Listed below are the density of states near the Fermi level, mean nearest-neighbour distance and net spin moment per atom of 17 crystals of space group I-4m2 that contain oxygen. All values were calculated with PBEsol using VASP 6.6.1.

\begin{tabular}{lrrr}
\hline
crystal & DOS within 0.2 eV of the Fermi level (states/eV per atom) & mean nearest-neighbour distance (Å) & net moment per atom (μB) \\
\hline
MgCo4O5 & 0.89 & 1.914 & 1.02 \\
MnCoAg2O4 & 0.72 & 1.963 & 0.72 \\
NbVO4 & 0.57 & 1.969 & 0.30 \\
TaVO4 & 0.49 & 1.975 & 0.32 \\
Li2FeCuO4 & 0.56 & 1.945 & 0.48 \\
NbCrO4 & 0.14 & 1.974 & 0.49 \\
TiVO4 & 0.52 & 1.910 & 0.16 \\
Na2MnNiO4 & 0.27 & 1.935 & 0.41 \\
MnCoCu2O4 & 0.43 & 1.978 & 0.57 \\
Mg2Cu3O5 & 0.75 & 1.943 & 0.11 \\
VSbO4 & 0.35 & 1.996 & 0.31 \\
ErSbO4 & 0.97 & 2.019 & 0.50 \\
Li2MnCoO4 & 0.26 & 1.923 & 0.50 \\
Li2CoCuO4 & 0.62 & 1.930 & 0.15 \\
TiTaO4 & 0.66 & 1.992 & 0.11 \\
Cd2Co3O5 & 0.64 & 1.997 & 0.84 \\
ErVO4 & 1.01 & 1.907 & 0.50 \\
\hline
\end{tabular}

The net spin moment per atom and the density of states near the Fermi level do not appear to be related in any clear way here.